We ran PBEsol calculations in VASP 6.6.1 on 9 films with (110) faces, and the table shows the resulting density of states near the Fermi level and surface energy.

| crystal | crystal structure | film | DOS within 0.2 eV of the Fermi level (states/eV per atom) | surface energy (J/m²) |
|---|---|---|---|---|
| HfCu(110) | CsCl type | 6.8 Å | 1.37 | 1.9 |
| Ti2Co(110) | I4/mmm | 10.4 Å | 1.16 | 2.2 |
| Fe2Ni3Ru(110) | P4/mmm | 7.1 Å | 1.15 | 2.7 |
| AlGaNiPd(110) | P4mm | 4.2 Å | 0.60 | 1.4 |
| SrPd2BiP(110) | I4mm | 4.4 Å | 0.53 | 0.7 |
| Al2NiCu(110) | P4/mmm | 6.1 Å | 0.41 | 1.5 |
| Al5Cu3Ru2(110) | C2/m | 7.9 Å | 0.37 | 1.9 |
| LaC2(110) | I4/mmm | 13.8 Å | 0.31 | 0.6 |
| MgCuSb(110) | half-Heusler | 8.7 Å | 0.17 | 0.8 |

As a rule of thumb for this table, a higher surface energy goes along with a higher density of states near the Fermi level, though not in every case. One exception to this is Al5Cu3Ru2(110), which has a higher surface energy than AlGaNiPd(110) (1.9 J/m² against 1.4 J/m²), yet its density of states near the Fermi level of 0.37 states/eV per atom is lower than the 0.60 states/eV per atom of AlGaNiPd(110). A further exception is found in Fe2Ni3Ru(110) and HfCu(110), where Fe2Ni3Ru(110) has the higher surface energy of the two (2.7 J/m² versus 1.9 J/m²) while its density of states near the Fermi level (1.15 states/eV per atom) is lower than that of HfCu(110) (1.37 states/eV per atom). HfCu(110) shows the highest density of states near the Fermi level in this set, 1.37 states/eV per atom, and MgCuSb(110) the lowest, 0.17 states/eV per atom.